## Crystals that contain silicon compared by densities of states near the Fermi level

The values of densities of states near the Fermi level in this table are calculated, not measured. They come from rev-vdW-DF2 runs in CP2K for 14 crystals that contain silicon. Structures were relaxed beforehand with PBEsol. The mean atomic mass needs no calculation. The formula fixes it.

| crystal | structure | DOS within 0.2 eV of the Fermi level (states/eV per atom) | mean atomic mass (u) |
|---|---|---|---|
| NbSi2SnC2 | P3m1 | 0.67 | 49 |
| VMoSi4 | F222 | 0.53 | 43 |
| ZrCuSi2 | P4/nmm | 0.43 | 53 |
| TiNbSi4 | Amm2 | 0.41 | 42 |
| NbSi3Ge2C2 | Amm2 | 0.33 | 43 |
| TiSi | Pnma | 0.30 | 38 |
| ZrPtSi2 | Pmn2_1 | 0.28 | 86 |
| TiNbSi2Ge2 | F222 | 0.28 | 57 |
| NbWSi2Ge2 | Cm | 0.27 | 80 |
| PdPtSi2 | P2_1/m | 0.25 | 89 |
| Pt2Si | P-62m | 0.20 | 139 |
| MoSiGe | I4mm | 0.13 | 66 |
| WSi2 | I4/mmm | 0.09 | 80 |
| W2MoSi6 | C2/m | 0.09 | 70 |

Split the table into the 3 crystals that contain tungsten and the rest. The mean density of states near the Fermi level is 0.15 states/eV per atom for the first group and 0.35 states/eV per atom for the second. Where the mean atomic mass is higher, the density of states near the Fermi level is mostly lower. NbSi2SnC2 and TiSi do not fit the tendency. The mean atomic mass is 49 u for NbSi2SnC2 and 38 u for TiSi. The density of states near the Fermi level is 0.67 states/eV per atom for NbSi2SnC2 and 0.30 states/eV per atom for TiSi, so the density of states near the Fermi level of NbSi2SnC2 is higher.